Overview of surface energy, mean nearest-neighbour distance and density of states near the Fermi level in films with (100) faces

Each of the 20 films with (100) faces in the table was calculated with r2SCAN in the unnamed plane-wave code, and the columns give the resulting surface energy, mean nearest-neighbour distance and density of states near the Fermi level.

```json
[
  {"crystal": "Ta4W(100)", "crystal structure": "I4/m", "film": "7.3 Å", "surface energy (J/m²)": 3.164, "mean nearest-neighbour distance (Å)": 2.7147, "DOS within 0.2 eV of the Fermi level (states/eV per atom)": 0.886},
  {"crystal": "Sc2AlSi2(100)", "crystal structure": "P4/mbm", "film": "13.1 Å", "surface energy (J/m²)": 1.531, "mean nearest-neighbour distance (Å)": 2.5503, "DOS within 0.2 eV of the Fermi level (states/eV per atom)": 0.439},
  {"crystal": "MgIn3(100)", "crystal structure": "I4/mmm", "film": "11.5 Å", "surface energy (J/m²)": 0.492, "mean nearest-neighbour distance (Å)": 3.2143, "DOS within 0.2 eV of the Fermi level (states/eV per atom)": 0.359},
  {"crystal": "TiAl3(100)", "crystal structure": "I4/mmm", "film": "5.8 Å", "surface energy (J/m²)": 1.862, "mean nearest-neighbour distance (Å)": 2.7407, "DOS within 0.2 eV of the Fermi level (states/eV per atom)": 0.575},
  {"crystal": "VNi2(100)", "crystal structure": "Immm", "film": "5.0 Å", "surface energy (J/m²)": 2.926, "mean nearest-neighbour distance (Å)": 2.3921, "DOS within 0.2 eV of the Fermi level (states/eV per atom)": 1.309},
  {"crystal": "WGe2(100)", "crystal structure": "I4/mmm", "film": "8.3 Å", "surface energy (J/m²)": 2.041, "mean nearest-neighbour distance (Å)": 2.6288, "DOS within 0.2 eV of the Fermi level (states/eV per atom)": 0.487},
  {"crystal": "Ni2Cu5(100)", "crystal structure": "C2/m", "film": "12.3 Å", "surface energy (J/m²)": 1.998, "mean nearest-neighbour distance (Å)": 2.4551, "DOS within 0.2 eV of the Fermi level (states/eV per atom)": 0.571},
  {"crystal": "YCu2Si2(100)", "crystal structure": "I4/mmm", "film": "5.9 Å", "surface energy (J/m²)": 1.781, "mean nearest-neighbour distance (Å)": 2.4618, "DOS within 0.2 eV of the Fermi level (states/eV per atom)": 0.508},
  {"crystal": "Nb7Ru(100)", "crystal structure": "I4/mmm", "film": "6.9 Å", "surface energy (J/m²)": 2.468, "mean nearest-neighbour distance (Å)": 2.7582, "DOS within 0.2 eV of the Fermi level (states/eV per atom)": 1.127},
  {"crystal": "Nb8In(100)", "crystal structure": "I4/mmm", "film": "19.7 Å", "surface energy (J/m²)": 2.595, "mean nearest-neighbour distance (Å)": 2.7925, "DOS within 0.2 eV of the Fermi level (states/eV per atom)": 1.018},
  {"crystal": "TiWO4(100)", "crystal structure": "Pmma", "film": "3.9 Å", "surface energy (J/m²)": 0.754, "mean nearest-neighbour distance (Å)": 1.8500, "DOS within 0.2 eV of the Fermi level (states/eV per atom)": 0.152},
  {"crystal": "ThCoSi3(100)", "crystal structure": "I4mm", "film": "6.2 Å", "surface energy (J/m²)": 1.422, "mean nearest-neighbour distance (Å)": 2.3960, "DOS within 0.2 eV of the Fermi level (states/eV per atom)": 0.548},
  {"crystal": "NiSi(100)", "crystal structure": "Pnma", "film": "10.4 Å", "surface energy (J/m²)": 2.332, "mean nearest-neighbour distance (Å)": 2.2595, "DOS within 0.2 eV of the Fermi level (states/eV per atom)": 0.348},
  {"crystal": "ThBi2(100)", "crystal structure": "P4/nmm", "film": "6.8 Å", "surface energy (J/m²)": 0.965, "mean nearest-neighbour distance (Å)": 3.2311, "DOS within 0.2 eV of the Fermi level (states/eV per atom)": 0.848},
  {"crystal": "NbW8(100)", "crystal structure": "I4/mmm", "film": "4.8 Å", "surface energy (J/m²)": 4.515, "mean nearest-neighbour distance (Å)": 2.6245, "DOS within 0.2 eV of the Fermi level (states/eV per atom)": 1.475},
  {"crystal": "Li7Sn2(100)", "crystal structure": "Cmmm", "film": "9.7 Å", "surface energy (J/m²)": 0.547, "mean nearest-neighbour distance (Å)": 2.7102, "DOS within 0.2 eV of the Fermi level (states/eV per atom)": 0.183},
  {"crystal": "Al2Cu(100)", "crystal structure": "I4/mcm", "film": "12.2 Å", "surface energy (J/m²)": 1.481, "mean nearest-neighbour distance (Å)": 2.4840, "DOS within 0.2 eV of the Fermi level (states/eV per atom)": 0.376},
  {"crystal": "BaMgAgGe2(100)", "crystal structure": "I-4m2", "film": "6.8 Å", "surface energy (J/m²)": 0.947, "mean nearest-neighbour distance (Å)": 2.7554, "DOS within 0.2 eV of the Fermi level (states/eV per atom)": 0.453},
  {"crystal": "V8N(100)", "crystal structure": "P4_2/mnm", "film": "8.6 Å", "surface energy (J/m²)": 2.919, "mean nearest-neighbour distance (Å)": 2.1998, "DOS within 0.2 eV of the Fermi level (states/eV per atom)": 1.016},
  {"crystal": "Ti2Si3Ge(100)", "crystal structure": "C2", "film": "4.2 Å", "surface energy (J/m²)": 1.492, "mean nearest-neighbour distance (Å)": 2.4412, "DOS within 0.2 eV of the Fermi level (states/eV per atom)": 0.480}
]
```

Where the surface energy is higher, the density of states near the Fermi level is usually higher too. Against this tendency, NiSi(100) combines a higher surface energy than ThBi2(100) (2.332 J/m² against 0.965 J/m²) with a density of states near the Fermi level that is lower (0.348 states/eV per atom against 0.848 states/eV per atom). Averaged over the 3 crystals that contain niobium, the surface energy is 3.193 J/m², compared with 1.686 J/m² for the rest. The surface energy ranges from 0.492 J/m² for MgIn3(100) to 4.515 J/m² for NbW8(100).